## Computed minimum direct gaps for a set of crystals that contain nitrogen

For 9 crystals that contain nitrogen, the minimum direct gaps were calculated with LDA. The program used was PySCF. The table below shows the results. Before these calculations, the structures had been relaxed with PBEsol, which is a different method. Only the mean atomic mass does not come from the calculations. It is computed from the formula.

| crystal | structure | minimum direct gap (eV) | mean atomic mass (u) |
|---|---|---|---|
| Ca3SbN | Pm-3m | 0.2 | 51.2 |
| Ca3BiN | Pm-3m | 0.3 | 68.6 |
| AlGaIn4N6 | P3m1 | 0.3 | 53.3 |
| Y3AlN4 | P-43m | 0.6 | 43.7 |
| Ge3Sn3N8 | R3 | 0.8 | 49.0 |
| Li3N | P6/mmm | 1.5 | 8.7 |
| Sc2InN3 | P-3m1 | 2.0 | 41.1 |
| Ge2N2O | Cmc2_1 | 2.9 | 37.9 |
| AlBN2 | P-4m2 | 3.0 | 16.5 |

Of all crystals in the table, AlBN2 has the largest minimum direct gap and Ca3SbN the smallest. The table shows a tendency for the minimum direct gap to decrease as the mean atomic mass increases. Some crystals do not fit this tendency. The tendency does not hold for Ge2N2O and Li3N. For Ge2N2O, the mean atomic mass is 37.9 u and the minimum direct gap is 2.9 eV. For Li3N, they are 8.7 u and 1.5 eV. So Ge2N2O has the higher mean atomic mass but the larger minimum direct gap.